### Crystals that contain silicon compared by volume per atom and density

Calculated values of volume per atom and density for 9 crystals that contain silicon are collected in the table. The calculations used r2SCAN in GPAW. Unlike the other columns, the mean atomic mass comes from the formula, not from the calculations.

```
crystal      structure  volume per atom (Å³)  density (g/cm³)  mean atomic mass (u)
Ta2Mo2Si7Ge       Imm2                 14.20             8.02                 68.59
Li2CdSi          P-6m2                 18.26             3.51                 38.59
Si11Sn            C222                 16.36             3.62                 35.64
ZrTiSi2Ge2        F222                 16.17             5.83                 56.75
WSi2            P6_422                 13.40             9.91                 80.00
WSiGe             C2/m                 14.27            11.04                 94.85
ZrW3Si4Ge           Cm                 15.01            10.17                 91.97
Si8GeSn3          P31m                 23.74             3.81                 54.45
TaReSi            Ima2                 14.91            14.68                131.75
```

Crystals with a higher density mostly have a smaller volume per atom, though not without exceptions. TaReSi runs against this: its density is higher than that of WSi2 (14.68 g/cm³ against 9.91 g/cm³), yet its volume per atom, 14.91 Å³, is larger than the 13.40 Å³ of WSi2. Comparing mean atomic masses, 131.75 u for TaReSi and 80.00 u for WSi2, shows why TaReSi is the denser crystal despite its larger volume per atom. Density is mean atomic mass divided by volume per atom, and here the mass difference wins. On average, the volume per atom is 14.23 Å³ for the 3 crystals that contain tungsten and 17.27 Å³ for the others.